Survey of minimum direct gaps across crystals of space group P-6m2 that contain nitrogen

Listed below are the minimum direct gaps of 9 crystals of space group P-6m2 that contain nitrogen, as obtained from calculations at the HSE06@PBE level with GPAW. Structural relaxation was carried out beforehand with a different method, r2SCAN+D3(BJ). The mean atomic mass requires no calculation of the kind reported here, since it is fixed by the chemical formula.

```
crystal	mean atomic mass (u)	minimum direct gap (eV)
Ga4PN3	44.0	0.951
InBPN	42.7	1.538
GaBPN	31.4	1.325
Al4PN3	22.6	2.287
AlBPN	20.7	1.261
B6AsN5	17.5	0.586
B4PN3	14.5	0.369
B6PN5	13.8	0.581
AlB7N8	13.4	4.211
```

Within this set, the minimum direct gap offers no reliable guide to the mean atomic mass. Of all entries, AlB7N8 has the largest minimum direct gap and B4PN3 the smallest minimum direct gap, at 4.211 eV and 0.369 eV respectively.